Computed lattice parameter a and minimum direct gap for crystals of space group Pmc2_1

For 6 crystals of space group Pmc2_1 I have computed the lattice parameter a and minimum direct gap with PBEsol, using ABINIT. The results are collected in the table below.

```
crystal   a (Å)  minimum direct gap (eV)
AlBN2    2.8170                    4.559
GaAlN2   3.1487                    2.981
ZnAlNO   3.1538                    2.279
InAlN2   3.2953                    1.350
ZnGaNO   3.2048                    1.153
ZnCdSeS  3.9901                    0.944
```

Looking down the table, I see that the crystals with a larger minimum direct gap mostly show a smaller lattice parameter a. A counterexample: InAlN2 (minimum direct gap 1.350 eV, lattice parameter a 3.2953 Å) and ZnGaNO (minimum direct gap 1.153 eV, lattice parameter a 3.2048 Å). The minimum direct gap of InAlN2 is larger, yet its lattice parameter a is larger. Among the crystals that contain zinc, of which there are 3, the lattice parameter a averages 3.4496 Å, while among the rest it averages 3.0870 Å.